Computed mean nearest-neighbour distance and elastic constant C11 of crystals that contain aluminium

The table below lists mean nearest-neighbour distance and elastic constant C11 for 16 crystals that contain aluminium. All values were calculated with SevenNet-0 in SevenNet.

<table>
<tr><th>crystal</th><th>structure</th><th>mean nearest-neighbour distance (Å)</th><th>C11 (GPa)</th></tr>
<tr><td>TaAlPb2O6</td><td>Fm-3m</td><td>2.1261</td><td>258.38</td></tr>
<tr><td>Ti2AlCu</td><td>P3m1</td><td>2.7320</td><td>122.94</td></tr>
<tr><td>ScAlGaInS6</td><td>R3</td><td>2.4563</td><td>119.78</td></tr>
<tr><td>ScTiAl2O6</td><td>R3</td><td>1.9260</td><td>326.51</td></tr>
<tr><td>Al2Ga5SbAs6</td><td>R3m</td><td>2.4898</td><td>90.37</td></tr>
<tr><td>AlInGeSnO6</td><td>R3</td><td>1.9872</td><td>230.77</td></tr>
<tr><td>Al2Pt</td><td>antifluorite</td><td>2.5756</td><td>150.28</td></tr>
<tr><td>YScAl2In2N6</td><td>P3m1</td><td>2.2276</td><td>275.99</td></tr>
<tr><td>ScAl3O6</td><td>R3</td><td>1.8981</td><td>368.29</td></tr>
<tr><td>AlCo4Si</td><td>P-6m2</td><td>2.3253</td><td>290.05</td></tr>
<tr><td>LaScAlBiO6</td><td>R3</td><td>2.0539</td><td>236.76</td></tr>
<tr><td>Al2CuPSe2</td><td>I-4m2</td><td>2.4053</td><td>104.79</td></tr>
<tr><td>AlGaInAs3</td><td>P3m1</td><td>2.5110</td><td>86.27</td></tr>
<tr><td>Zr10Al3P3</td><td>P-62m</td><td>2.7541</td><td>157.14</td></tr>
<tr><td>La2ScAlO6</td><td>Fm-3m</td><td>2.0826</td><td>302.94</td></tr>
<tr><td>Hf2AlN</td><td>R-3m</td><td>2.4180</td><td>226.29</td></tr>
</table>

Zr10Al3P3 has the largest mean nearest-neighbour distance in the table, at 2.7541 Å. ScAl3O6 has the smallest, at 1.8981 Å. In most cases, a larger mean nearest-neighbour distance goes with a lower elastic constant C11.

An exception: AlCo4Si has a larger mean nearest-neighbour distance than AlInGeSnO6 (2.3253 Å, 1.9872 Å), but a higher elastic constant C11 (290.05 GPa, 230.77 GPa). Compare Al2CuPSe2 and Hf2AlN. Mean nearest-neighbour distance: 2.4053 Å and 2.4180 Å, almost equal. Elastic constant C11: 104.79 GPa and 226.29 GPa, clearly apart.